The following table brings together 8 crystals that contain germanium, with density and mean nearest-neighbour distance for each, as calculated with PBE+D3 in the program GPAW 26.7.0.

| crystal | structure | density (g/cm³) | mean nearest-neighbour distance (Å) |
|---|---|---|---|
| GeO2 | I4_1/amd | 5.391 | 1.89 |
| ZnGeAsN | P3m1 | 5.593 | 2.13 |
| ZnGeAs2 | I-42d | 5.253 | 2.45 |
| GeSeS | P3m1 | 4.702 | 2.49 |
| Mg2Ge | antifluorite | 3.161 | 2.75 |
| BaGe | Cmcm | 5.356 | 3.04 |
| CsGeI3 | R3m | 4.477 | 3.09 |
| CsGeI3 | cubic perovskite | 4.555 | 3.24 |

- Broadly speaking, a higher density goes hand in hand with a smaller mean nearest-neighbour distance in this table.
- The trend does not always hold. BaGe has a higher density than GeSeS (5.356 g/cm³ against 4.702 g/cm³), yet its mean nearest-neighbour distance is larger: 3.04 Å compared with 2.49 Å.
- At one end of the range stands ZnGeAsN, whose density of 5.593 g/cm³ is the highest here. At the other end is Mg2Ge, with 3.161 g/cm³.